Comparison of maximum atomic spin moment and volume per atom across crystals of space group Fd-3m

For 9 crystals of space group Fd-3m, the maximum atomic spin moment and volume per atom were calculated with PBE+U, using VASP, and the results are collected in the following table. The mean atomic mass is not a result of the calculations but follows directly from the chemical formula.

```
crystal   max. spin moment of an atom (μB)  volume per atom (Å³)  mean atomic mass (u)
Gd3Cu2Au                              7.09                 22.40                   133
Gd3Co3C                               7.04                 18.26                    94
Gd2Pt2O7                              6.84                 12.67                    74
Gd2Hf2O7                              6.84                 13.51                    71
Gd2Zr2O7                              6.84                 13.70                    55
Lu2Mn2O7                              3.17                 10.97                    52
Gd2Ti2O7                              6.84                 12.29                    47
Cr2Sb2O7                              3.79                 12.26                    42
Mn2Ni2O7                              4.20                  9.75                    31
```

The maximum atomic spin moment and the volume per atom are seen to rise together in most cases, so that crystals with a larger maximum atomic spin moment tend to show a larger volume per atom. If Mn2Ni2O7 is compared with Lu2Mn2O7, the tendency is seen to be reversed. The maximum atomic spin moment of Mn2Ni2O7 (4.20 μB) is larger than that of Lu2Mn2O7 (3.17 μB), whereas its volume per atom (9.75 Å³) is smaller than that of Lu2Mn2O7 (10.97 Å³). At one end of the range lies Gd3Cu2Au, whose volume per atom of 22.40 Å³ is the largest in the table. At the other end lies Mn2Ni2O7, with 9.75 Å³. Along Gd2Ti2O7 12.29 Å³, Gd2Zr2O7 13.70 Å³, Gd2Hf2O7 13.51 Å³, where one element moves down its group while the rest is kept fixed, the volume per atom rises at some steps and falls at others.